For this sheet I ran PBEsol calculations in GPAW on 7 crystals that contain magnesium. The table gives the resulting refractive index at 589 nm, formation energy and refractive index at 193 nm.

| crystal | structure | refractive index at 589 nm | formation energy (eV/atom) | refractive index at 193 nm |
|---|---|---|---|---|
| Mg2HgAs2 | P3m1 | 4.68 | −0.356 | 0.828 |
| MgGeP2 | I-42d | 4.47 | −0.300 | 1.480 |
| MgAs2P2 | P2_1/c | 4.17 | −0.224 | 1.436 |
| MgP4 | P2_1/c | 4.01 | −0.327 | 1.658 |
| CaMg2AsN | P4/mmm | 3.76 | −0.889 | 1.433 |
| CaMg2PN | P4/mmm | 3.58 | −0.867 | 1.415 |
| Mg5HgO6 | P-6m2 | 1.98 | −2.201 | 1.900 |

- Among these crystals, the refractive index at 589 nm of Mg2HgAs2 is highest, at 4.68, while that of Mg5HgO6 is lowest, at 1.98.
- Crystals with a higher refractive index at 589 nm mostly have a higher formation energy as well.
- I note an exception in Mg2HgAs2 and MgAs2P2: Mg2HgAs2 has the higher refractive index at 589 nm (4.68, against 4.17 for MgAs2P2), while its formation energy of −0.356 eV/atom is lower than the −0.224 eV/atom of MgAs2P2.